## Calculated minimum direct gap and ionisation energy of sheets that contain selenium

All values in the table are calculated. They cover the minimum direct gap and ionisation energy of 18 sheets that contain selenium and come from HSEsol runs in VASP. Before the calculations, the structures were relaxed using PBE+D3(BJ).

| crystal | form | minimum direct gap (eV) | ionisation energy (eV) |
|---|---|---|---|
| GeSnSe4 | 2 layers | 0.8 | 6.3 |
| BiSbTeSe2 | 2 layers | 0.9 | 5.7 |
| ZrHfSe4 | 2 layers | 0.9 | 6.0 |
| GeSn3Se8 | 2 layers | 1.0 | 6.4 |
| Sb2TeSe2 | single layer | 1.3 | 5.8 |
| Sb2Se3 | single layer | 1.3 | 5.6 |
| HfSeS | 2 layers | 1.4 | 6.3 |
| SnSe2 | 4 layers | 1.5 | 6.4 |
| PtSe2 | turned 180°, Se over Se | 1.6 | 5.9 |
| HfSe2 | turned 180°, Se over a hollow | 1.6 | 6.7 |
| WMoSe4 | 2 layers | 1.9 | 5.5 |
| SnSeS | 2 layers | 1.9 | 6.6 |
| InSe | parallel, Se over Se | 2.0 | 6.3 |
| Ga4TeSe3 | 2 layers | 2.0 | 5.9 |
| BiSbSe2I2 | 2 layers | 2.0 | 6.3 |
| In2SeS | 2 layers | 2.0 | 6.3 |
| As2Se3 | single layer | 2.5 | 5.8 |
| GeAsSe | 2 layers | 2.6 | 6.2 |

The highest ionisation energy belongs to HfSe2 (6.7 eV), the lowest ionisation energy to WMoSe4 (5.5 eV). Across these crystals, the minimum direct gap shows no clear trend with the ionisation energy. Splitting the table, the 4 crystals that contain tin give a mean ionisation energy of 6.4 eV, the remainder 6.0 eV.